Table of minimum direct gaps for crystals that contain chlorine

This table covers 15 crystals that contain chlorine. It gives their minimum direct gaps, calculated with HSE06. The program was Quantum ESPRESSO. Structures: relaxed first with PBEsol, a separate method. The mass column needs no calculation. The formula fixes it.

| crystal | minimum direct gap (eV) | mean atomic mass (u) |
|---|---|---|
| KClO3 (P2_1/m) | 7.19 | 24.51 |
| BaCl2 (fluorite) | 6.93 | 69.41 |
| CsRbNaYCl6 (F-43m) | 6.57 | 54.30 |
| NaCl (rock salt) | 6.46 | 29.22 |
| CsCl (rock salt) | 6.29 | 84.18 |
| RbCl (rock salt) | 6.27 | 60.46 |
| Cs2BrCl (P4/mmm) | 5.90 | 95.29 |
| CsCl (zinc blende) | 5.85 | 84.18 |
| CsCl (P6_3/mmc) | 5.65 | 84.18 |
| LaClO (P4/nmm) | 5.59 | 63.45 |
| CuCl (rock salt) | 4.27 | 49.50 |
| Rb2TiCl6 (Fm-3m) | 3.51 | 47.94 |
| RbKTiCl6 (F-43m) | 3.48 | 42.79 |
| LiNbCl6 (R-3) | 3.27 | 39.07 |
| Cs2PdBr3Cl (Amm2) | 2.85 | 92.49 |

No consistent relation between the mean atomic mass and the minimum direct gap appears in this set. KClO3 has the largest minimum direct gap in the table, 7.19 eV. Cs2PdBr3Cl has the smallest minimum direct gap, 2.85 eV. Whether each crystal can be made remains open. Some appear only on paper.